We calculated the net spin moment per atom and degree of spin polarisation near the Fermi level of 9 crystals of space group P6/mmm with r2SCAN, using VASP, and the results are collected in the following table. All structures used here were relaxed beforehand with PBE. The mean atomic mass was obtained from the formula and not from the calculations.

| crystal | net moment per atom (μB) | mean atomic mass (u) | degree of spin polarisation (%) |
|---|---|---|---|
| DyGa2 | 1.6 | 100.6 | 68 |
| LaCo5 | 1.3 | 72.3 | 78 |
| ScNi5 | 0.3 | 56.4 | 54 |
| PrHg2 | 0.9 | 180.7 | 73 |
| ErZn5 | 0.5 | 82.4 | 62 |
| LaNi5 | 0.3 | 72.1 | 57 |
| LuRu5 | 0.8 | 113.4 | 1 |
| LuNi5 | 0.3 | 78.1 | 56 |
| GdCo5 | 2.5 | 75.3 | 76 |

There is a tendency for the degree of spin polarisation near the Fermi level to increase along with the net spin moment per atom: crystals with a larger net spin moment per atom mostly have a higher degree of spin polarisation near the Fermi level. One departure from the trend involves LuRu5 and LaNi5: LuRu5 has the larger net spin moment per atom of the two (0.8 μB versus 0.3 μB) but the lower degree of spin polarisation near the Fermi level (1 % versus 57 %). The degree of spin polarisation near the Fermi level is highest for LaCo5 (78 %) and lowest for LuRu5 (1 %).